The table below lists the formation energy, minimum optical phonon frequency, Poisson's ratio and lattice parameter a of 6 crystals of space group Pmm2 that contain selenium, as calculated with PET-OMat-S+D3(BJ) in UPET 0.3.1.

| crystal | formation energy (eV/atom) | min. optical phonon at Γ (cm⁻¹) | Poisson's ratio | a (Å) |
|---|---|---|---|---|
| Mg8Te7Se | -0.85 | 24.3 | 0.38 | 4.494 |
| Cd8Te7Se | -0.37 | 20.4 | 0.37 | 4.579 |
| Zn8Te7Se | -0.41 | 28.1 | 0.32 | 4.271 |
| W3MoTe4Se4 | -0.34 | 22.0 | 0.24 | 3.396 |
| W3MoTe2Se6 | -0.45 | 21.9 | 0.24 | 3.334 |
| W2TeSe3 | -0.42 | 21.0 | 0.24 | 3.334 |

On the whole, lattice parameter a and Poisson's ratio move in the same direction across the table, although individual crystals depart from this. This does not hold for Cd8Te7Se and Mg8Te7Se. The lattice parameter a is 4.579 Å for Cd8Te7Se and 4.494 Å for Mg8Te7Se, while the Poisson's ratio is 0.37 and 0.38, so the Poisson's ratio of Cd8Te7Se is lower. The 3 crystals that contain tungsten have a mean lattice parameter a of 3.355 Å, compared with 4.448 Å for the others.